Calculations with PBE+U in SIESTA give the minimum direct gap and effective electron mass of the 8 crystals that contain oxygen listed below. The crystal structures had been relaxed with PBE before these calculations.

| crystal | structure | minimum direct gap (eV) | electron mass (mₑ) |
|---|---|---|---|
| MgPbO3 | R3c | 0.90 | 0.278 |
| ZrTi2Pb3O9 | Pm | 2.73 | 0.347 |
| HfTiPb2O6 | P4mm | 2.82 | 0.322 |
| ZrTiPb2O6 | Pmm2 | 2.85 | 0.335 |
| HfTi2Pb3O9 | P4mm | 2.85 | 1.024 |
| Sr2CaZr2O7 | I4mm | 3.37 | 0.531 |
| TiO2 | C222_1 | 3.65 | 1.171 |
| Sr2CaHf2O7 | I4mm | 3.85 | 0.509 |

Crystals with a larger effective electron mass mostly have a larger minimum direct gap as well. The tendency does not hold for HfTi2Pb3O9 and Sr2CaHf2O7. The effective electron mass of HfTi2Pb3O9 is larger (1.024 mₑ against 0.509 mₑ), but its minimum direct gap is smaller (2.85 eV against 3.85 eV). The minimum direct gap ranges from 0.90 eV for MgPbO3 to 3.85 eV for Sr2CaHf2O7. For the minimum direct gap, the mean is 2.43 eV over the 5 crystals that contain lead and 3.62 eV over all others.